The following values of maximum zone-centre phonon frequency without LO shift and density were calculated for 9 crystals that contain phosphorus with PET-OMAD-S, using UPET 0.3.1. The mean atomic mass is derived from the formula of each crystal and is not a calculated quantity. The results do not indicate which of these crystals can actually be made. Some of them have so far only been proposed on paper.

\begin{tabular}{lrrrr}
\hline
crystal & structure & max. phonon at Γ, no LO shift (cm⁻¹) & density (g/cm³) & mean atomic mass (u) \\
\hline
GaIn3As2P2 & Pmm2 & 325 & 5.12 & 78.2 \\
GaIn2AsP2 & Imm2 & 328 & 4.94 & 72.7 \\
InP & I4/mcm & 304 & 6.02 & 72.9 \\
Al8AsP7 & Cm & 448 & 2.47 & 31.7 \\
Cd3Ag3AsP2 & P-6 & 249 & 7.92 & 88.6 \\
In2BSb2P & I-4m2 & 481 & 5.61 & 85.8 \\
Ti3P2Te3 & P-62m & 294 & 6.26 & 73.5 \\
InB2PN2 & P3m1 & 964 & 4.93 & 32.6 \\
Al2InAsP2 & Cm & 431 & 3.72 & 50.9 \\
\hline
\end{tabular}

Crystals with a higher density tend to have a lower maximum zone-centre phonon frequency without LO shift. In2BSb2P and GaIn2AsP2 run against this tendency: In2BSb2P has the higher density (5.61 g/cm³ against 4.94 g/cm³), yet its maximum zone-centre phonon frequency without LO shift is higher (481 cm⁻¹ against 328 cm⁻¹). The tendency also fails for InB2PN2 relative to Al8AsP7. With a higher density of 4.93 g/cm³ compared with 2.47 g/cm³, InB2PN2 nevertheless shows a higher maximum zone-centre phonon frequency without LO shift, 964 cm⁻¹ against 448 cm⁻¹. Although GaIn2AsP2 and InB2PN2 differ little in density, with 4.94 g/cm³ and 4.93 g/cm³, the maximum zone-centre phonon frequency without LO shift is 328 cm⁻¹ for GaIn2AsP2 and 964 cm⁻¹ for InB2PN2. The highest maximum zone-centre phonon frequency without LO shift in the table belongs to InB2PN2, at 964 cm⁻¹. The lowest maximum zone-centre phonon frequency without LO shift belongs to Cd3Ag3AsP2, at 249 cm⁻¹.